This memo covers 12 crystals of space group C2/m. Their volume per atom and density were calculated with UPET using PET-OMAD-S, and the results are tabulated below.

| crystal | volume per atom (Å³) | density (g/cm³) |
|---|---|---|
| Nb2W2Mo | 16.3 | 13.26 |
| Pd5Si3Ge2 | 15.4 | 8.22 |
| Ag2BiPS4 | 19.0 | 6.39 |
| SiGe4SnN8 | 10.2 | 6.39 |
| Ge3SnTe2Se2 | 24.8 | 6.28 |
| BaSrCd4As4 | 25.9 | 6.24 |
| Sr2CaMgCu4Sb4 | 22.8 | 5.96 |
| AlGaO3 | 10.1 | 4.76 |
| Y2SiGeO7 | 13.5 | 4.38 |
| BaSi2 | 24.5 | 4.36 |
| ZrHfTi2S8 | 20.4 | 4.22 |
| V2O5 | 12.8 | 3.37 |

Of the crystals listed, BaSrCd4As4 has the largest volume per atom (25.9 Å³) and AlGaO3 the smallest (10.1 Å³). For this set of crystals, knowing the volume per atom gives little guide to the density. For reference, density is mean atomic mass over volume per atom. Taking u and Å³, the quotient times 1.6605 is the density in g/cm³. Splitting the table, the 3 crystals that contain oxygen give a mean volume per atom of 12.1 Å³ and the others 19.9 Å³.